**Results for carbon vacancies: outward shift of the neighbours and maximum shift of a host atom**

UPET 0.3.1 calculations at the PET-OMat-S level provide the outward shift of the neighbours and maximum shift of a host atom listed here for 10 carbon vacancies.

| crystal | crystal structure | defect | mean outward shift of neighbours (Å) | max. shift of a host atom (Å) |
|---|---|---|---|---|
| Ge7C | P-43m | C vacancy, cell of 31 atoms | 0.0 | 0.069 |
| Hf3TiNbC5 | R3m | C vacancy (site 4 of 5), cell of 29 atoms | 0.1 | 0.097 |
| Si4GeC5 | Cm | C vacancy (site 3 of 5), cell of 29 atoms | 0.0 | 0.101 |
| HfTi2CN2 | P-3m1 | C vacancy, cell of 23 atoms | 0.1 | 0.103 |
| Hf2TiCN2 | P3m1 | C vacancy, cell of 23 atoms | 0.1 | 0.122 |
| SiC5 | P3m1 | C vacancy (site 1 of 5), +0.75% biaxial strain in the (0001) plane, cell of 53 atoms | 0.1 | 0.143 |
| SnC | I-4m2 | C vacancy, −1.5% biaxial strain in the (001) plane, cell of 31 atoms | -0.1 | 0.149 |
| SiC4 | R-3m | C vacancy (site 4 of 4), cell of 69 atoms | 0.3 | 0.311 |
| GeC3 | P-4m2 | C vacancy (next to 2 C), cell of 31 atoms | 0.3 | 0.352 |
| Si3C | P3m1 | C vacancy, cell of 35 atoms | -0.2 | 1.518 |

The largest maximum shift of a host atom in the table belongs to the C vacancy in Si3C (1.518 Å), the smallest to the C vacancy in Ge7C (0.069 Å). Maximum shift of a host atom shows no clear dependence on outward shift of the neighbours here.